Calculated formation energy, volume per atom and density of crystals that contain phosphorus

This page gathers formation energy, volume per atom and density for 9 crystals that contain phosphorus. None of these numbers are measured. They come from PET-OMAD-S calculations run in UPET 0.3.1.

```
crystal    structure  formation energy (eV/atom)  volume per atom (Å³)  density (g/cm³)
B6AsP2N3        P31m                      −0.217                  8.99            3.753
Al3GaP2N2     I4/mmm                      −0.136                 12.67            3.943
Na3PSe2S2       P2_1                      −0.820                 22.32            2.995
Ga2AsP            Cm                      −0.346                 21.35            4.770
ZrMoP2         P-6m2                      −1.040                 15.92            6.495
Mg3AsP          Cmme                      −0.455                 22.31            2.662
B6PN5           P31m                      −0.892                  6.79            3.378
Ga4P3N            Cm                      −0.208                 17.75            4.513
Ti2P4S         P-6m2                      −0.159                 20.91            2.856
```

The highest formation energy in the table belongs to Al3GaP2N2 (−0.136 eV/atom). The lowest formation energy belongs to ZrMoP2 (−1.040 eV/atom). In this table there is no clear relation between density and formation energy. Taking only the 3 crystals that contain gallium, the mean formation energy comes to −0.230 eV/atom. The rest of the table gives −0.597 eV/atom.